## Volume per atom and formation energy for crystals that contain tantalum

Listed below are 12 crystals that contain tantalum with their volume per atom and formation energy, all calculated with PBEsol in VASP 6.6.1.

<table>
<tr><th>crystal</th><th>volume per atom (Å³)</th><th>formation energy (eV/atom)</th></tr>
<tr><td>Ba2LaTaO6 (P4/mmm)</td><td>16.36</td><td>-2.9217</td></tr>
<tr><td>TaSN (P2_1/c)</td><td>13.28</td><td>-0.9916</td></tr>
<tr><td>HfTa2O6 (P-3m1)</td><td>10.19</td><td>-2.8450</td></tr>
<tr><td>Ta8Cr (I4/mmm)</td><td>16.99</td><td>0.0348</td></tr>
<tr><td>Ta3VS10 (Amm2)</td><td>27.12</td><td>-0.5440</td></tr>
<tr><td>Li2TaNbO6 (C2/m)</td><td>11.92</td><td>-2.6799</td></tr>
<tr><td>TaNb5As2P4 (Imm2)</td><td>16.06</td><td>-0.9645</td></tr>
<tr><td>TaAsSe4 (Cmmm)</td><td>24.10</td><td>-0.2440</td></tr>
<tr><td>Ta2Ag3 (I4/mmm)</td><td>16.81</td><td>0.2751</td></tr>
<tr><td>Ta3Pb (Pm-3n)</td><td>18.73</td><td>0.2424</td></tr>
<tr><td>TaNO (C2/m)</td><td>13.43</td><td>-1.9974</td></tr>
<tr><td>TaAsO4 (P-4m2)</td><td>10.81</td><td>-1.9517</td></tr>
</table>

Ta2Ag3 has the highest formation energy in the table, at 0.2751 eV/atom, and Ba2LaTaO6 the lowest, at -2.9217 eV/atom. Sorting by volume per atom shows a tendency: the larger the volume per atom, the higher the formation energy, with some departures. Ba2LaTaO6 and TaAsO4 run against this tendency: Ba2LaTaO6 has the larger volume per atom of the two (16.36 Å³ against 10.81 Å³), yet its formation energy is lower (-2.9217 eV/atom against -1.9517 eV/atom). The comparison of Ta3VS10 with Ta2Ag3 runs against the tendency too: volume per atom is 27.12 Å³ for Ta3VS10 and 16.81 Å³ for Ta2Ag3, so Ta3VS10 has the larger volume per atom, but formation energy is -0.5440 eV/atom for Ta3VS10 and 0.2751 eV/atom for Ta2Ag3, which makes it lower for Ta3VS10. Close in volume per atom, at 16.36 Å³ and 16.06 Å³, the crystals Ba2LaTaO6 and TaNb5As2P4 still differ markedly in formation energy, with -2.9217 eV/atom and -0.9645 eV/atom. Mean formation energy: -2.4791 eV/atom for the 5 crystals that contain oxygen, -0.3131 eV/atom for the others.